## Density of states near the Fermi level and net spin moment per atom of films with (100) faces

Here the density of states near the Fermi level and net spin moment per atom of 8 films with (100) faces are shown. Each value was calculated in SIESTA 5.4.2, with revPBE as the method. Before these calculations, the crystal structures had been relaxed with PBEsol.

```
crystal            crystal structure                     film  DOS within 0.2 eV of the Fermi level (states/eV per atom)  net moment per atom (μB)
CrNi3(100)                    I4/mmm                    3.5 Å                                                       1.38                      0.63
NiCu(100)                       C2/m                    8.1 Å                                                       1.15                      0.15
FeCoNi(100)                     I4mm                    6.1 Å                                                       0.96                      1.74
Fe4Ni(100)                      C2/m                   11.5 Å                                                       0.94                      2.24
ZrTiCoSi2(100)                 I-4m2                    7.5 Å                                                       0.68                      0.16
SrFe2O3(100)                    Cmmm                    7.7 Å                                                       0.64                      1.00
Mg3Fe3Br2F10(100)                  –  10 Å, Br at the surface                                                       0.56                      0.65
TiNbO4(100)                    I-4m2                    3.9 Å                                                       0.37                      0.00
```

- The density of states near the Fermi level does not follow the net spin moment per atom in any clear way for the crystals listed here.
- A mean net spin moment per atom of 1.41 μB is found for the 4 crystals that contain iron, and one of 0.23 μB for all the others.
- Of all crystals in the table, Fe4Ni(100) has the largest net spin moment per atom, 2.24 μB, while TiNbO4(100) has the smallest net spin moment per atom, 0.00 μB.